## Computed maximum atomic spin moment, distance to the site's neighbours and change in volume per atom of point defects in crystals that contain indium

We calculate the maximum atomic spin moment, distance to the site's neighbours and change in volume per atom of 9 point defects in crystals that contain indium with PBE, using the unnamed code, and collect the results in the table below.

| crystal | crystal structure | defect | max. spin moment of an atom (μB) | mean distance to neighbours (Å) | change in volume (%) |
|---|---|---|---|---|---|
| Al2Ga3InN6 | Cm | 16.7% Mn | 3.09 | 2.002 | 0.610 |
| GaInAg2O4 | P-6m2 | 12.5% N | 0.51 | 2.069 | 0.342 |
| YInO3 | R32 | P-doped, cell of 30 atoms | 0.44 | 2.792 | 6.137 |
| InGaZnO4 | R3m | N-doped, cell of 28 atoms | 0.43 | 2.157 | 0.390 |
| ScInN2 | P3m1 | C-doped, cell of 36 atoms | 0.42 | 2.195 | 0.456 |
| Al2Ga3In3N8 | Cm | Hg-doped, cell of 32 atoms | 0.19 | 2.269 | 3.104 |
| ScAlIn2N4 | P-42m | 25% Cd | 0.17 | 2.242 | 0.571 |
| Y3In2N5 | R-3m | Pb-doped, cell of 30 atoms | 0.14 | 2.518 | 1.875 |
| ScGaIn2O6 | R3 | Pb-doped, cell of 40 atoms | 0.12 | 2.324 | 3.481 |

The change in volume per atom and the distance to the site's neighbours tend to move together: where the change in volume per atom is larger, the distance to the site's neighbours is usually larger too. Al2Ga3InN6 with 16.7% Mn departs from this tendency. Its change in volume per atom is larger than that of N-doped InGaZnO4 (0.610 % against 0.390 %), but its distance to the site's neighbours is smaller (2.002 Å against 2.157 Å).